### The change in volume per atom, maximum gap near the Fermi level and maximum atomic spin moment of phosphorus-doped crystals

The following table lists 7 phosphorus-doped crystals together with their change in volume per atom, maximum gap near the Fermi level and maximum atomic spin moment, values that were obtained from r2SCAN+D3(BJ) calculations carried out in the unnamed code.

| crystal | crystal structure | defect | change in volume (%) | max. gap near the Fermi level (eV) | max. spin moment of an atom (μB) |
|---|---|---|---|---|---|
| TaBiO4 | P-1 | P-doped, cell of 24 atoms | 5.302 | 1.1 | 0.532 |
| Bi2SeO2 | I4/mmm | P-doped, cell of 25 atoms | -0.339 | 0.5 | 0.480 |
| Al4Bi2O9 | Pbam | P-doped, cell of 30 atoms | 4.329 | 1.1 | 0.444 |
| Li2O | antifluorite | P-doped, cell of 48 atoms | 6.437 | 3.7 | 0.395 |
| HgO | Pnma | P-doped, cell of 32 atoms | 2.780 | 0.6 | 0.292 |
| GaAgO2 | Pna2_1 | P-doped, cell of 32 atoms | 2.033 | 0.3 | 0.233 |
| In2SeS | P6_3mc | P-doped, cell of 32 atoms | -0.067 | 0.6 | 0.233 |

- Within this set, P-doped Li2O has the largest change in volume per atom, at 6.437 %, whereas P-doped Bi2SeO2 has the smallest change in volume per atom, at -0.339 %.
- There is a general tendency for the change in volume per atom to increase along with the maximum gap near the Fermi level: a larger maximum gap near the Fermi level usually goes together with a larger change in volume per atom.
- An exception can be seen in P-doped Bi2SeO2 compared with P-doped GaAgO2, since P-doped Bi2SeO2 has a larger maximum gap near the Fermi level (0.5 eV as opposed to 0.3 eV) but a smaller change in volume per atom (-0.339 % as opposed to 2.033 %).